### Minimum optical phonon frequency and maximum zone-centre phonon frequency without LO shift of crystals that contain tellurium: calculated values

This table gathers minimum optical phonon frequency and maximum zone-centre phonon frequency without LO shift for 15 crystals that contain tellurium. All of them came from PBE+D3(BJ) calculations run in the unnamed plane-wave code.

```json
[
  {"crystal": "GaSbTe2S", "structure": "R3m", "min. optical phonon at Γ (cm⁻¹)": 30.63, "max. phonon at Γ, no LO shift (cm⁻¹)": 228.6},
  {"crystal": "W2Te3Se", "structure": "P3m1", "min. optical phonon at Γ (cm⁻¹)": 27.92, "max. phonon at Γ, no LO shift (cm⁻¹)": 273.9},
  {"crystal": "ScSbTe2Se", "structure": "R3m", "min. optical phonon at Γ (cm⁻¹)": 46.24, "max. phonon at Γ, no LO shift (cm⁻¹)": 242.6},
  {"crystal": "HfPt2Te6", "structure": "C2/m", "min. optical phonon at Γ (cm⁻¹)": -43.16, "max. phonon at Γ, no LO shift (cm⁻¹)": 174.8},
  {"crystal": "W2TeSe3", "structure": "P-3m1", "min. optical phonon at Γ (cm⁻¹)": 17.13, "max. phonon at Γ, no LO shift (cm⁻¹)": 300.2},
  {"crystal": "Mo2TeSe3", "structure": "P3m1", "min. optical phonon at Γ (cm⁻¹)": 30.39, "max. phonon at Γ, no LO shift (cm⁻¹)": 342.7},
  {"crystal": "La4Te3S3", "structure": "R3m", "min. optical phonon at Γ (cm⁻¹)": 14.53, "max. phonon at Γ, no LO shift (cm⁻¹)": 242.5},
  {"crystal": "Al4Te3", "structure": "R-3m", "min. optical phonon at Γ (cm⁻¹)": 60.60, "max. phonon at Γ, no LO shift (cm⁻¹)": 289.3},
  {"crystal": "TiSnTe4", "structure": "P2/m", "min. optical phonon at Γ (cm⁻¹)": 45.34, "max. phonon at Γ, no LO shift (cm⁻¹)": 246.4},
  {"crystal": "Ga2TeSe", "structure": "R3m", "min. optical phonon at Γ (cm⁻¹)": 49.54, "max. phonon at Γ, no LO shift (cm⁻¹)": 286.8},
  {"crystal": "Mo4Te3Se3S2", "structure": "P3m1", "min. optical phonon at Γ (cm⁻¹)": 19.86, "max. phonon at Γ, no LO shift (cm⁻¹)": 416.5},
  {"crystal": "ScGaTe3", "structure": "P3m1", "min. optical phonon at Γ (cm⁻¹)": -30.91, "max. phonon at Γ, no LO shift (cm⁻¹)": 298.1},
  {"crystal": "Bi3SbTe6", "structure": "R-3m", "min. optical phonon at Γ (cm⁻¹)": 35.32, "max. phonon at Γ, no LO shift (cm⁻¹)": 149.8},
  {"crystal": "WMoTe2S2", "structure": "P-6m2", "min. optical phonon at Γ (cm⁻¹)": 30.16, "max. phonon at Γ, no LO shift (cm⁻¹)": 404.1},
  {"crystal": "Bi2Sb2Te3Se3", "structure": "Cm", "min. optical phonon at Γ (cm⁻¹)": 33.23, "max. phonon at Γ, no LO shift (cm⁻¹)": 172.5}
]
```

No crystal in the table exceeded the maximum zone-centre phonon frequency without LO shift of Mo4Te3Se3S2, which came to 416.5 cm⁻¹, and none fell below the 149.8 cm⁻¹ of Bi3SbTe6. In this table, the minimum optical phonon frequency and the maximum zone-centre phonon frequency without LO shift showed no clear relation to each other. Among the 3 crystals that contain molybdenum, the maximum zone-centre phonon frequency without LO shift averaged 387.8 cm⁻¹, against 242.1 cm⁻¹ among the rest. GaSbTe2S and WMoTe2S2 had nearly the same minimum optical phonon frequency, 30.63 cm⁻¹ and 30.16 cm⁻¹, but clearly different maximum zone-centre phonon frequencies without LO shift: 228.6 cm⁻¹ and 404.1 cm⁻¹. The phonon table followed the usual practice of writing imaginary frequencies as negative numbers. Wherever one appeared, it indicated that the structure was not stable in this form.